The table lists band gaps for 10 crystals that contain hafnium, calculated with LDA in PySCF. Structures were relaxed beforehand with r2SCAN+D3(BJ). Mean atomic mass is taken from the formula alone.

```
crystal      structure  mean atomic mass (u)  band gap (eV)
HfS2             Fd-3m                  80.9            0.4
HfS2            P2_1/m                  80.9            1.0
HfSnSe3S          P3m1                  94.4            0.3
Hf2SnTeS5         P3m1                  84.8            0.0
ZrHfSn2S8           Pm                  63.6            0.8
Hf3Te2          I4/mmm                 158.1            0.0
ZrHf2Te2Se4       P3m1                 113.3            0.0
HfTeSe            P3m1                 128.4            0.0
HfSnCl8            P-1                  58.1            2.2
HfSnCl8             P2                  58.1            2.2
```

Crystals with a higher mean atomic mass mostly have a smaller band gap, with some exceptions. HfS2 (P2_1/m) and ZrHfSn2S8 go against this: HfS2 (P2_1/m) has the higher mean atomic mass (80.9 u against 63.6 u) but the larger band gap (1.0 eV against 0.8 eV). For the 4 crystals that contain tellurium, mean band gap is 0.0 eV. For all others it is 1.2 eV. Band gaps calculated with LDA usually come out smaller than measured.